Below we give the minimum direct gaps for 18 crystals of space group P-6m2, as calculated with HSE06@PBE in GPAW. A preceding relaxation with PBE provides the crystal structures used here. We obtain the mean atomic mass from the chemical formula, not from the calculations.

| crystal | minimum direct gap (eV) | mean atomic mass (u) |
|---|---|---|
| AlGaIn2S6 | 1.036 | 51.9 |
| Y2Te2O | 1.602 | 89.8 |
| InAlN2 | 2.137 | 42.5 |
| La2CdP2Te | 2.306 | 96.6 |
| LiInO2 | 2.338 | 38.4 |
| Be2GaN2Cl | 2.419 | 25.2 |
| La2ZnP2Te | 2.421 | 88.8 |
| Lu2Se2S | 2.546 | 108.0 |
| Y2Se2S | 2.630 | 73.6 |
| Ba3Se2S | 3.149 | 100.3 |
| Sr3Se2S | 3.523 | 75.5 |
| Ca2SeS | 3.641 | 47.8 |
| MgZnO2 | 3.685 | 30.4 |
| SiC | 3.757 | 20.0 |
| La2AlBiO6 | 3.772 | 61.0 |
| Cs3HBr2 | 3.952 | 93.3 |
| Y2GaInO6 | 3.972 | 45.8 |
| SnSiO4 | 4.493 | 35.1 |

Across the table, the mean atomic mass gives no clear indication of the minimum direct gap. SnSiO4 has the largest minimum direct gap in the table (4.493 eV), and AlGaIn2S6 has the smallest minimum direct gap (1.036 eV). We split the table into the 3 crystals that contain tellurium and the others. Their mean minimum direct gap is 2.110 eV and 3.137 eV, respectively.